I calculated the mean nearest-neighbour distance and band gap of 9 crystals of space group P6_3/mmc with LDA in Quantum ESPRESSO. The results are in the table.

```
crystal  mean nearest-neighbour distance (Å)  band gap (eV)
YCuO2                                   1.90          2.660
ScGaO3                                  1.94          3.082
YAuO2                                   2.06          2.523
YAgO2                                   2.07          2.718
PdS2                                    2.21          0.000
Ge                                      2.43          0.000
Li3Sb                                   2.63          0.348
Sn                                      2.80          0.000
CsNa2                                   3.87          0.000
```

Down one group, with the rest of the formula fixed, the band gap has no consistent direction: YCuO2 2.660 eV, YAgO2 2.718 eV, YAuO2 2.523 eV. The band gap and the mean nearest-neighbour distance mostly run opposite: where the band gap is larger, the mean nearest-neighbour distance tends to be smaller. Compare Li3Sb with PdS2: band gap 0.348 eV against 0.000 eV, mean nearest-neighbour distance 2.63 Å against 2.21 Å. The band gap of Li3Sb is larger, and still its mean nearest-neighbour distance is larger. Averaged over the 4 crystals that contain oxygen, the band gap is 2.746 eV, against 0.070 eV for the rest.